### Minimum optical phonon frequency, density of states near the Fermi level and maximum zone-centre phonon frequency without LO shift across crystals of three elements

We look at 10 crystals of three elements. Their minimum optical phonon frequency, density of states near the Fermi level and maximum zone-centre phonon frequency without LO shift were calculated with r2SCAN. The code was VASP.

| crystal | min. optical phonon at Γ (cm⁻¹) | DOS within 0.2 eV of the Fermi level (states/eV per atom) | max. phonon at Γ, no LO shift (cm⁻¹) |
|---|---|---|---|
| NbPtRu2 (Heusler) | 98.4 | 1.3 | 147.4 |
| CuAgPt2 (P4/mmm) | 91.2 | 0.7 | 205.2 |
| TiAlCu2 (P4/mmm) | 143.5 | 0.5 | 292.2 |
| ThRu2Ge2 (I4/mmm) | 88.5 | 0.4 | 285.4 |
| TaAl6W (P4/mmm) | 108.7 | 0.4 | 378.8 |
| Ir3Pb2Se2 (R-3m) | -60.9 | 0.3 | 263.8 |
| SiSnSe (P4/nmm) | -35.8 | 0.3 | 218.6 |
| CoPdSi4 (P4/mmm) | 149.2 | 0.2 | 394.2 |
| ReMoO6 (P4mm) | -32.5 | 0.2 | 943.8 |
| In2SbP (P3m1) | 39.5 | 0.0 | 295.7 |

NbPtRu2 has the highest density of states near the Fermi level, at 1.3 states/eV per atom. In2SbP has the lowest, at 0.0 states/eV per atom. Crystals with a higher maximum zone-centre phonon frequency without LO shift mostly have a lower density of states near the Fermi level. TiAlCu2 and SiSnSe are one exception. The maximum zone-centre phonon frequency without LO shift of TiAlCu2 is higher (292.2 cm⁻¹ against 218.6 cm⁻¹). But its density of states near the Fermi level is higher (0.5 states/eV per atom against 0.3 states/eV per atom).

Read the negative entries in this table as imaginary frequencies. An imaginary frequency means that the structure is not stable in this form.